Calculations with PBEsol, run in VASP, provide the formation energy and maximum atomic spin moment of the 13 crystals that contain chromium listed below. Mean atomic masses are fixed by the chemical formula and therefore require no calculation.

```
crystal,structure,formation energy (eV/atom),max. spin moment of an atom (μB),mean atomic mass (u)
CrSe,wurtzite,-0.01,3.73,65.48
Cs3Mn2CrF12,Amm2,-2.67,3.66,43.81
Ca2CrHgS4,P4/mmm,-1.01,3.06,57.62
CrFeTeSe,P3m1,-0.06,3.01,78.60
Cs3VCr2F12,Amm2,-2.81,2.82,43.42
CrFe,P4/mmm,0.03,2.41,53.92
Nb2Cr3WN6,Cmmm,-0.69,2.37,50.81
HfCr2CN2,I4/mmm,-0.60,2.35,53.75
Ti2TaCrC2,P6_3/mmc,-0.46,2.33,58.78
VCr2O6,P-42_1m,-2.17,2.25,27.88
CaMgCrO4,I4mm,-2.38,1.62,25.77
NbCr5C6,Pmmm,0.01,1.17,35.41
MnCrP2,Pnnm,-0.57,0.80,42.22
```

As a rule, those crystals whose mean atomic mass is higher also have a maximum atomic spin moment that is larger. Not every pair follows the trend. Ti2TaCrC2, whose mean atomic mass is higher than that of Cs3Mn2CrF12 (58.78 u versus 43.81 u), has a maximum atomic spin moment of 2.33 μB, which is smaller than the 3.66 μB found for Cs3Mn2CrF12.